For 10 crystals that contain silver, the effective electron mass and median optical transition energy given here were calculated with r2SCAN, using VASP.

| crystal | structure | electron mass (mₑ) | median optical transition energy (eV) |
|---|---|---|---|
| AgGaS2 | I-42d | 0.177 | 6.10 |
| Ca2AgAu3Si2S8 | P2 | 0.314 | 6.03 |
| CaAg2SiS4 | I222 | 0.290 | 6.03 |
| CaAgAuSiS4 | C2 | 0.325 | 6.01 |
| ScAgO2 | R-3m | 0.594 | 5.98 |
| Ca2Ag3AuSi2S8 | P2 | 0.574 | 5.94 |
| CaAg2S2 | P-3m1 | 0.202 | 5.70 |
| ScAl2Ag3O6 | C2/m | 0.522 | 5.51 |
| Ga4InAg3S8 | P4/m | 0.538 | 4.99 |
| ScAgS2 | I-42d | 0.916 | 4.94 |

A tendency can be seen for the effective electron mass to be smaller in those crystals whose median optical transition energy is higher. The tendency does not hold for CaAgAuSiS4 and CaAg2S2. With a median optical transition energy of 6.01 eV, CaAgAuSiS4 exceeds CaAg2S2 (5.70 eV) in this respect, but its effective electron mass of 0.325 mₑ is larger than that of CaAg2S2, which is 0.202 mₑ. For the subset of 4 crystals that contain silicon, the average median optical transition energy amounts to 6.00 eV, whereas the other crystals give an average of 5.54 eV.